**Volume per atom and band gap for a set of crystals that contain arsenic**

For 10 crystals that contain arsenic we tabulate the volume per atom and band gap. These are computed results, obtained with r2SCAN using VASP. Bear in mind that the mean atomic mass is a property of the formula alone and not an output of the calculations.

| crystal | volume per atom (Å³) | mean atomic mass (u) | band gap (eV) |
|---|---|---|---|
| Al4AsP3 (P-4m2) | 21.05 | 34 | 1.720 |
| NaAsNCl (R3m) | 15.97 | 37 | 1.345 |
| Al5SbAs3P (R3m) | 23.61 | 51 | 0.728 |
| Sc2AlGaAs4 (Amm2) | 25.67 | 61 | 0.884 |
| Al3InAs4 (Pm) | 24.14 | 62 | 1.586 |
| Al5GaSb2As4 (Cm) | 24.87 | 62 | 1.353 |
| AlGaInAs3 (I4mm) | 21.61 | 73 | 0.000 |
| Al3Ga3Sb4As2 (Pmm2) | 27.01 | 77 | 0.443 |
| Mg2Hg2Ge3PbAs8 (C2) | 26.13 | 92 | 0.000 |
| Zr10SiSb6As (P-31m) | 21.13 | 97 | 0.000 |

As a general trend, a crystal with a higher mean atomic mass tends to have a smaller band gap. The trend does not hold for Al3InAs4 and Al5SbAs3P. Although the mean atomic mass of Al3InAs4 is higher (62 u against 51 u), its band gap of 1.586 eV is larger than the 0.728 eV of Al5SbAs3P. Although Sc2AlGaAs4 and Al3InAs4 are almost matched in mean atomic mass (61 u versus 62 u), they are well apart in band gap (0.884 eV versus 1.586 eV).